**Volume per atom, density of states near the Fermi level and density of crystals of space group R-3m: calculated values**

I ran rev-vdW-DF2 calculations in VASP for 8 crystals of space group R-3m, and the table gives their volume per atom, density of states near the Fermi level and density. Mean atomic masses are taken from the formulas and are not calculated results.

```
crystal	volume per atom (Å³)	DOS within 0.2 eV of the Fermi level (states/eV per atom)	mean atomic mass (u)	density (g/cm³)
FePC	12.189	0.5	33	4.5
CoNiSi4	12.902	0.2	38	4.9
GeBi2S4	23.341	0.5	88	6.3
NaMg2As2	23.350	0.3	44	3.1
AlSb	23.660	0.5	74	5.2
CoBi2Se4	24.242	0.4	113	7.8
Cd2TeSe	25.564	0.3	108	7.0
HfTe2	30.890	0.3	145	7.8
```

Crystals with a larger volume per atom mostly have a higher mean atomic mass as well. NaMg2As2 does not follow this: its volume per atom is larger than that of GeBi2S4 (23.350 Å³ against 23.341 Å³), yet its mean atomic mass is lower (44 u against 88 u). The largest volume per atom in the table belongs to HfTe2 (30.890 Å³), the smallest to FePC (12.189 Å³).